The table lists the Fermi velocity, basal-plane product of resistivity and mean free path and density of states near the Fermi level of 11 crystals of space group P4/mmm, calculated with PBEsol in VASP.

```
crystal  mean Fermi velocity (×10⁵ m/s)  basal-plane product of resistivity and mean free path (×10⁻¹⁶ Ω m²)  DOS within 0.2 eV of the Fermi level (states/eV per atom)
TiNb3                               3.9                                                                 4.28                                                       1.68
TaCoRu2                             4.0                                                                 5.65                                                       1.09
Co2NiPd                             2.8                                                                 5.66                                                       1.31
NbRuMo2                             3.8                                                                 7.34                                                       1.03
TaAu3                               6.7                                                                 7.34                                                       0.53
InCuAg2                            11.5                                                                 8.33                                                       0.29
Cu2AgRh                             4.5                                                                 8.33                                                       0.61
TaAlIr2                             7.1                                                                 8.70                                                       0.42
Ti2CuRu                             2.7                                                                 9.29                                                       0.95
NbPtRh2                             3.8                                                                 9.48                                                       0.66
AlNi2Cu                             4.6                                                                22.79                                                       0.25
```

The basal-plane product of resistivity and mean free path ranges from 4.28 ×10⁻¹⁶ Ω m² for TiNb3 to 22.79 ×10⁻¹⁶ Ω m² for AlNi2Cu. Crystals with a larger basal-plane product of resistivity and mean free path tend to have a lower density of states near the Fermi level. NbPtRh2 and InCuAg2 depart from this tendency. NbPtRh2 has the larger basal-plane product of resistivity and mean free path (9.48 ×10⁻¹⁶ Ω m² against 8.33 ×10⁻¹⁶ Ω m²), yet its density of states near the Fermi level (0.66 states/eV per atom) is higher than that of InCuAg2 (0.29 states/eV per atom). For the 4 crystals that contain copper, the basal-plane product of resistivity and mean free path averages 12.18 ×10⁻¹⁶ Ω m². The other crystals average 6.92 ×10⁻¹⁶ Ω m².